## Calculated maximum shift of a host atom, outward shift of the neighbours, gap between filled and empty levels and defect formation energy for a set of point defects in crystals that contain oxygen

Tabulated are calculated maximum shift of a host atom, outward shift of the neighbours, gap between filled and empty levels and defect formation energy (PBE, VASP 6.6.1) for 16 point defects in crystals that contain oxygen.

| crystal | crystal structure | defect | max. shift of a host atom (Å) | mean outward shift of neighbours (Å) | gap between filled and empty levels (eV) | defect formation energy (eV) |
|---|---|---|---|---|---|---|
| La2SO2 | P-3m1 | S vacancy, cell of 29 atoms | 0.021 | 0.0 | 0.322 | 4.7 |
| AlGaCu2O4 | P-3m1 | Ga-on-Al antisite, cell of 32 atoms | 0.059 | 0.1 | 1.154 | 3.0 |
| ScInCu2O4 | P2/m | In-on-Sc antisite, cell of 32 atoms | 0.062 | 0.1 | 1.075 | 4.9 |
| Na2NbSbO6 | R3 | Sb-on-Nb antisite, cell of 40 atoms | 0.082 | 0.0 | 2.747 | 4.1 |
| ZrHf2TiO8 | Cmm2 | O vacancy (site 4 of 4), cell of 23 atoms | 0.115 | 0.1 | 0.072 | 6.2 |
| InGaZnO4 | R3m | O vacancy (next to 1 Ga and 3 In), cell of 27 atoms | 0.164 | 0.0 | 0.298 | 4.1 |
| SiGeO4 | P2/c | Ge vacancy, cell of 23 atoms | 0.170 | 0.1 | 0.000 | 9.8 |
| Li2VAlO4 | P2/m | Li-on-Al antisite, cell of 32 atoms | 0.173 | 0.1 | 0.085 | 0.8 |
| NbPO5 | P4/nmm | Nb vacancy, cell of 27 atoms | 0.255 | 0.3 | 0.000 | 18.0 |
| SiGeN2O | Cm | Ge vacancy, cell of 29 atoms | 0.287 | 0.0 | 0.198 | 9.6 |
| Ag2PdO2 | Immm | Pd vacancy, cell of 34 atoms | 0.342 | 0.3 | 0.000 | 1.2 |
| MnSnO3 | R-3 | Sn vacancy, cell of 39 atoms | 0.400 | 0.3 | 0.000 | 1.5 |
| AlInO3 | R32 | In vacancy, cell of 39 atoms | 0.488 | 0.1 | 0.000 | 6.7 |
| BaZrO3 | cubic perovskite | Ba-on-Zr antisite, cell of 40 atoms | 0.532 | 0.2 | 0.000 | 10.0 |
| KNaSb2O6 | R3 | Sb vacancy (site 1 of 2), cell of 29 atoms | 0.674 | 0.2 | 0.194 | 12.2 |
| Mg2Cd3O5 | C2/m | O vacancy (next to 2 Cd and 4 Mg), cell of 29 atoms | 0.716 | -0.1 | 1.140 | 3.9 |

Crystals with a larger outward shift of the neighbours mostly have a smaller gap between filled and empty levels. Compared with the Ge vacancy in SiGeN2O, the Ga-on-Al antisite in AlGaCu2O4 has a larger outward shift of the neighbours, 0.1 Å against 0.0 Å, but a larger gap between filled and empty levels, 1.154 eV against 0.198 eV. Energies are given for neutral defects, referenced to the pure elements for exchanged atoms.